# Density of states near the Fermi level and maximum atomic spin moment for a set of point defects in crystals that contain iron

The table below lists the density of states near the Fermi level and maximum atomic spin moment of 12 point defects in crystals that contain iron. All values were calculated with PBE in VASP.

| crystal | crystal structure | defect | DOS within 0.4 eV of the Fermi level (states/eV per atom) | max. spin moment of an atom (μB) |
|---|---|---|---|---|
| CdFeO2 | R-3m | O vacancy, cell of 27 atoms | 0.475 | 3.719 |
| Ti2MnFe | P4/mmm | Au-doped, +1.5% biaxial strain in the (001) plane, cell of 32 atoms | 0.696 | 0.677 |
| Fe7Co6Ni | P2/m | Co vacancy (site 2 of 3), cell of 27 atoms | 0.802 | 2.823 |
| HfFe2 | cubic Laves | 25% Zr | 0.825 | 1.869 |
| Fe2Ni | I4/mmm | 11.1% Zn | 0.832 | 2.534 |
| ZrFe2 | cubic Laves | Fe-on-Zr antisite, cell of 24 atoms | 0.892 | 2.822 |
| AlFe3 | Fm-3m | Fe vacancy (next to 4 Al and 4 Fe), cell of 31 atoms | 0.945 | 2.399 |
| FePt3 | P4/mmm | N interstitial, cell of 33 atoms | 0.958 | 3.279 |
| Fe2Ni3Pt3 | P4mm | 16.7% Cu | 0.970 | 3.118 |
| Fe2Co3Ni3 | Pmmm | 16.7% Mn | 0.978 | 3.013 |
| FePd | R-3m | Fe vacancy, cell of 31 atoms | 1.012 | 2.981 |
| Fe2Ni3 | R-3m | Fe vacancy, cell of 34 atoms | 1.250 | 2.611 |

The density of states near the Fermi level ranges from 0.475 states/eV per atom for the O vacancy in CdFeO2 to 1.250 states/eV per atom for the Fe vacancy in Fe2Ni3. The density of states near the Fermi level and the maximum atomic spin moment do not appear to be related in any clear way for these crystals.